### Mean nearest-neighbour distance and density for a set of crystals that contain tantalum

This table gathers calculated values of mean nearest-neighbour distance and density for 18 crystals that contain tantalum. The calculations used PBEsol and were run in VASP 6.6.1. Unlike the other columns, the mean atomic mass follows from the composition.

```
crystal     structure  mean nearest-neighbour distance (Å)  density (g/cm³)  mean atomic mass (u)
Ta3SbS10         P4mm                                 2.32              3.1                  70.4
KLiTaNbS6          R3                                 2.42              4.1                  51.2
TaSb2PO10        Amm2                                 1.78              5.0                  44.0
Ta3VO10          P4mm                                 1.85              5.0                  53.8
Ta2Se5           Cmmm                                 2.49              6.5                 108.1
SrTaSi2Sn2       Amm2                                 2.75              6.9                  93.7
TaNb2V3C6         P-6                                 2.04              7.4                  49.3
NaTa2AgO6        Amm2                                 2.13              7.9                  58.9
ScTaSbP         P-6m2                                 2.59              8.2                  94.7
HfTaPt2Te8       P2/m                                 2.74              9.2                 147.5
TaVCO           P-6m2                                 2.05              9.3                  65.0
TiTaMo2        P4/mmm                                 2.74             11.0                 105.2
Ta2Nb2CN2       I-4m2                                 2.17             11.8                  84.0
TiTaWMo          Pmmn                                 2.69             13.2                 127.2
TaPd3        P6_3/mmc                                 2.72             13.9                 125.1
TaNb2W3          Amm2                                 2.74             15.4                 153.0
TaHg2            Cmmm                                 2.88             16.7                 194.0
TaAu        CsCl type                                 2.83             18.0                 189.0
```

Crystals with a higher mean atomic mass tend to have a larger mean nearest-neighbour distance as well. The trend does not hold for TiTaWMo and SrTaSi2Sn2. Although TiTaWMo has the higher mean atomic mass (127.2 u versus 93.7 u), its mean nearest-neighbour distance of 2.69 Å is smaller than the 2.75 Å of SrTaSi2Sn2. At the two ends of the mean nearest-neighbour distance range sit TaHg2, with 2.88 Å, and TaSb2PO10, with 1.78 Å.